The table covers 9 crystals that contain bismuth. For each one it lists the maximum zone-centre phonon frequency without LO shift, density and elastic constant C11, as calculated in SevenNet 0.13.0 with SevenNet-l3i5+D3(BJ).

```
crystal                max. phonon at Γ, no LO shift (cm⁻¹)  density (g/cm³)  C11 (GPa)
HfRhBi (half-Heusler)                                 176.0           12.628      190.6
AgBiO2 (P4mm)                                         390.2            9.514       59.8
MnBi2Te2Se2 (R-3m)                                    163.8            7.508       69.1
LaBiTe2O (P4/nmm)                                     419.5            7.277       91.4
BiSbTeSe2 (R-3m)                                      185.3            7.071       65.4
Na2NbBiO6 (R3)                                        777.1            5.811      219.5
Sc2AlBiO6 (P-6m2)                                     838.8            5.449      188.1
BiSb3S6 (R3m)                                         287.6            5.415       86.5
Li2BiCl5 (I4/m)                                       488.2            3.474       39.8
```

The highest elastic constant C11 in the table belongs to Na2NbBiO6, at 219.5 GPa, and the lowest to Li2BiCl5, at 39.8 GPa. In this table there is no clear relation between maximum zone-centre phonon frequency without LO shift and elastic constant C11.